The table below lists the density of states near the Fermi level and work function of 10 films with (110) faces that contain iridium, all calculated with PBEsol in Quantum ESPRESSO 7.5.

| crystal | crystal structure | film | DOS within 0.2 eV of the Fermi level (states/eV per atom) | work function (eV) |
|---|---|---|---|---|
| AlCu2Ir(110) | – | 8 Å, Ir at the surface | 0.496 | 5.1 |
| AlCuPtIr(110) | – | 8 Å, Pt at the surface | 0.643 | 5.2 |
| LiGa4AgIr2(110) | – | 8 Å, Ag at the surface | 0.441 | 4.7 |
| Ni2IrRuSi4(110) | – | 8 Å, Ir at the surface | 0.487 | 5.0 |
| LiBeCuIr(110) | F-43m | 9.8 Å | 0.335 | 3.8 |
| IrRuSi2(110) | – | 15 Å, Ru at the surface | 0.461 | 4.9 |
| Co3IrRu(110) | I4mm | 7.4 Å | 1.404 | 5.1 |
| ZnIrRuSn(110) | P4mm | 6.6 Å | 0.982 | 4.8 |
| IrRu(110) | P4/mmm | 9.5 Å | 1.286 | 5.3 |
| Ni2Ir7Ru5Si14(110) | – | 15 Å, Ni at the surface | 0.520 | 4.9 |

The density of states near the Fermi level ranges from 0.335 states/eV per atom for LiBeCuIr(110) up to 1.404 states/eV per atom for Co3IrRu(110). If you plot the density of states near the Fermi level against the work function, most points follow a rising trend, so a larger work function usually means a higher density of states near the Fermi level. Not every pair follows the trend. Compare AlCu2Ir(110) and ZnIrRuSn(110): the work function is 5.1 eV for AlCu2Ir(110) and 4.8 eV for ZnIrRuSn(110), while the density of states near the Fermi level is 0.496 states/eV per atom and 0.982 states/eV per atom, so here the density of states near the Fermi level is lower for the crystal whose work function is larger.